Films with (110) faces: electron affinity and minimum direct gap

This table covers 15 films with (110) faces. Its columns give the electron affinity and minimum direct gap. The numbers come from PBEsol calculations run in CP2K.

| crystal | crystal structure | film | electron affinity (eV) | minimum direct gap (eV) |
|---|---|---|---|---|
| SiGe3(110) | C2/m | 7.6 Å, H-capped | 3.26 | 1.7 |
| Ga5As3P2(110) | – | 10 Å, P at the surface | 4.47 | 1.0 |
| Y2Si2O7(110) | C2/m | 16.1 Å | 2.19 | 4.3 |
| CdGeAs2(110) | I-42d | 6.3 Å | 4.56 | 0.5 |
| Li3Ag2I5(110) | – | 10 Å, Ag at the surface | 4.18 | 1.7 |
| Na2Li3I5(110) | – | 10 Å, Na at the surface | 1.89 | 3.1 |
| AlGa2Sb3(110) | C222_1 | 17.4 Å | 4.07 | 0.6 |
| LaVO4(110) | I4_1/amd | 7.9 Å | 4.24 | 2.9 |
| PbS(110) | rock salt | 4.2 Å | 3.04 | 1.9 |
| TiSnS4(110) | Imma | 7.5 Å | 5.57 | 0.6 |
| InAlN2(110) | P4/mmm | 4.4 Å | 3.73 | 1.6 |
| InCuSe2(110) | I-42d | 4.1 Å | 4.15 | 1.3 |
| TiSiO4(110) | Imm2 | 14.6 Å | 5.41 | 0.8 |
| InP(110) | zinc blende | 8.4 Å | 4.11 | 1.3 |
| Li3ICl2(110) | I4/mmm | 13.7 Å | 1.70 | 4.9 |

The minimum direct gap and the electron affinity tend to move in opposite directions. Where the minimum direct gap is larger, the electron affinity is usually smaller. A few crystals may not follow this. Here is one exception. The minimum direct gap of LaVO4(110) is 2.9 eV, and that of AlGa2Sb3(110) is 0.6 eV. So LaVO4(110) has the larger minimum direct gap. But the electron affinity of LaVO4(110) is larger: 4.24 eV, compared with 4.07 eV for AlGa2Sb3(110). The table contains 3 crystals that contain iodine. For these, the mean electron affinity comes to 2.59 eV. For all others it comes to 4.07 eV. Which crystal has the largest electron affinity? The answer is TiSnS4(110), with 5.57 eV. The smallest electron affinity is found for Li3ICl2(110), with 1.70 eV.